A comparison of electron affinity and ionisation energy among films that contain calcium

The electron affinity and ionisation energy shown below for 11 films that contain calcium were calculated with PBE, with every run done in GPAW 26.7.0 with local orbitals.

```
crystal,crystal structure,film,electron affinity (eV),ionisation energy (eV)
CaF2(111),–,"13 Å, F at the surface",1.4,8.042
SrCaSi(100),Pnma,8.1 Å,2.0,2.195
BaCaCl4(110),–,"10 Å, Ca at the surface",2.2,6.546
Ca2ClF3(111),–,"13 Å, Cl at the surface",3.2,8.696
Ca2BrF3(111),–,"13 Å, Br at the surface",3.3,7.599
CaAl2InAs(11-20),P3m1,4.4 Å,3.6,4.136
CaZn2Sb2(10-11),P-3m1,3.5 Å,3.6,4.347
CaZrBi2(11-20),R-3m,4.3 Å,3.6,4.272
CaMg2Bi2(11-20),P-3m1,7.2 Å,3.8,4.249
CaPbB4C4(100),I422,8.1 Å,4.0,4.500
CaV2O6(010),C2/m,7.3 Å,4.4,7.178
```

Set against the electron affinity, the ionisation energy of these crystals shows no evident trend. SrCaSi(100) and Ca2ClF3(111) mark the lower and upper limits of the ionisation energy, with 2.195 eV and 8.696 eV respectively. Among the crystals that contain fluorine, 3 in number, the mean ionisation energy is 8.112 eV, against 4.678 eV among the others.